The table lists the band gap on the k-point mesh and net spin moment per atom of 16 crystals of space group C2, calculated with PBE+U in VASP 6.6.1. Zero stands for any gap under 0.1 eV.

```
crystal	gap on the k-point mesh (eV)	net moment per atom (μB)
CsRb2Co3F9	3.0	0.6
Ba3Co2Ge4O14	1.1	0.0
Sr6Y2Cr4O15	1.6	0.0
LiCoAs2O7	1.5	0.0
VCrCo2O6	1.0	0.0
Li2AlNi3O6	0.0	0.4
BaScMn4O7	0.1	0.0
Na3GdI6	3.2	0.7
CaV2F10	2.1	0.0
YCrFeO4	1.5	0.0
SrMnZnF7	1.5	0.4
Ca6MnFe3O12	1.0	0.0
MnZnTe3O8	2.6	0.0
Mg3Mn9O16	1.4	0.2
CrAg5Si2O8	0.2	0.2
V4Co3O6F6	1.4	0.2
```

The band gap on the k-point mesh ranges from 0.0 eV for Li2AlNi3O6 to 3.2 eV for Na3GdI6. Ranked by net spin moment per atom, the crystals show no orderly sequence in band gap on the k-point mesh. Crystals that contain oxygen, 12 in number, average 1.1 eV in band gap on the k-point mesh, while the remainder average 2.5 eV. Not all of these crystals need be realizable, since calculations of this kind do not address synthesis, and some exist only on paper.